Crystals that contain vanadium and their mean nearest-neighbour distance, density and density of states near the Fermi level

The table lists 9 crystals that contain vanadium together with their mean nearest-neighbour distance, density and density of states near the Fermi level, as calculated with LDA in SIESTA. Unlike the other columns, the mean atomic mass comes straight from the formula rather than from the calculations. These calculations don't settle whether each crystal can be made. A few of them exist only on paper so far.

| crystal | mean atomic mass (u) | mean nearest-neighbour distance (Å) | density (g/cm³) | DOS within 0.2 eV of the Fermi level (states/eV per atom) |
|---|---|---|---|---|
| VW (Cmmm) | 117.4 | 2.6026 | 13.84 | 0.86 |
| VRh (P4/mmm) | 76.9 | 2.6137 | 9.87 | 1.05 |
| HfV2WSi4 (Pm) | 72.1 | 2.4791 | 8.56 | 0.77 |
| V3ZnCu3Pd (P4mm) | 64.4 | 2.5233 | 8.74 | 0.64 |
| TiNbVMoSi4 (Pmm2) | 50.0 | 2.5417 | 5.86 | 0.53 |
| VNi3Si3Ge (Pm) | 48.0 | 2.3224 | 6.51 | 0.47 |
| Nb2VN3 (P-6m2) | 46.5 | 2.1394 | 7.85 | 0.15 |
| VGaSi2 (R3m) | 44.2 | 2.5230 | 5.20 | 0.80 |
| V2N (P-31m) | 38.6 | 1.9618 | 6.39 | 0.53 |

The density of states near the Fermi level is highest for VRh and lowest for Nb2VN3, with values of 1.05 states/eV per atom and 0.15 states/eV per atom. On the whole, the density of states near the Fermi level follows the mean nearest-neighbour distance upward, although some crystals may not fit the trend. A case that breaks the pattern is TiNbVMoSi4 next to HfV2WSi4. Its mean nearest-neighbour distance is larger, 2.5417 Å compared with 2.4791 Å, and still its density of states near the Fermi level is lower, 0.53 states/eV per atom compared with 0.77 states/eV per atom.